### Table of transverse speed of sound and mean nearest-neighbour distance for crystals that contain phosphorus

The transverse speed of sound and mean nearest-neighbour distance given here for 17 crystals that contain phosphorus were calculated, with MACE-MPA-0+D3(BJ) as the method and MACE as the code.

```
crystal         structure  transverse speed of sound (km/s)  mean nearest-neighbour distance (Å)
SrCaPCl            P4/mmm                               3.2                               2.8733
AgBiPI                R3m                               1.1                               2.8140
In5SbAs2P2           Imm2                               2.0                               2.6073
GaIn3As2P2          P-4m2                               2.3                               2.5345
Al2GaIn5Sb2P6          Pm                               2.2                               2.4953
ZnSnSbP        I2_12_12_1                               1.9                               2.4865
Al3Ga2InAs5P           Cm                               2.8                               2.4285
Al4GaIn5P10            Pm                               3.1                               2.4149
Al8As5P3               P2                               3.4                               2.3942
Al3Ga2InAs2P4          P1                               3.2                               2.3891
Ga4InP5               R3m                               3.0                               2.3758
GaP              wurtzite                               3.1                               2.3614
Be2SiGeP4             I-4                               4.2                               2.1705
SrAgPO4              Cmcm                               2.1                               1.8080
BaSrP4O12            P2/m                               4.2                               1.8053
Al2B3PN4             Imm2                               5.9                               1.7319
GaInP6O18              P1                               3.5                               1.5616
```

In most cases, the crystal with the larger mean nearest-neighbour distance has the lower transverse speed of sound. Compare SrCaPCl and SrAgPO4: SrCaPCl has a larger mean nearest-neighbour distance, 2.8733 Å against 1.8080 Å, and still its transverse speed of sound of 3.2 km/s is higher than the 2.1 km/s of SrAgPO4. For the 3 entries that contain antimony, the transverse speed of sound averages 2.0 km/s. The remaining entries average 3.2 km/s.